Listed here are the formation energy and maximum atomic spin moment of 15 crystals of space group I4/m, as obtained from PBE calculations run in VASP 6.6.1.

```
crystal      formation energy (eV/atom)  max. spin moment of an atom (μB)
Hf8TiFe11                        -0.263                              2.92
Fe8Pt4SiSn4                      -0.116                              2.42
CoRePb2O6                        -1.203                              2.38
RuSnPb2O6                        -1.134                              1.36
Fe8Ni4P5                         -0.387                              1.13
V9CoB6                           -0.633                              0.79
NbRuPb2O6                        -1.598                              0.77
Co8Pt4Ge5                        -0.115                              0.70
Co8Ni4As4P                       -0.239                              0.01
BaNi8P4                          -0.642                              0.00
Nb5Ni4Cu4                         0.073                              0.00
BaCo8P4                          -0.568                              0.00
Ta5Co4P4                         -0.773                              0.00
Ta5Ni4Si4                        -0.628                              0.00
LaMn4P4                          -0.678                              0.00
```

Fe8Pt4SiSn4 and Co8Pt4Ge5 have nearly the same formation energy (-0.116 eV/atom and -0.115 eV/atom) but clearly different maximum atomic spin moment (2.42 μB and 0.70 μB). In this table, the formation energy and the maximum atomic spin moment show no clear relation. Averaged over the 3 crystals that contain iron, the maximum atomic spin moment is 2.16 μB. The remaining crystals give a mean of 0.50 μB.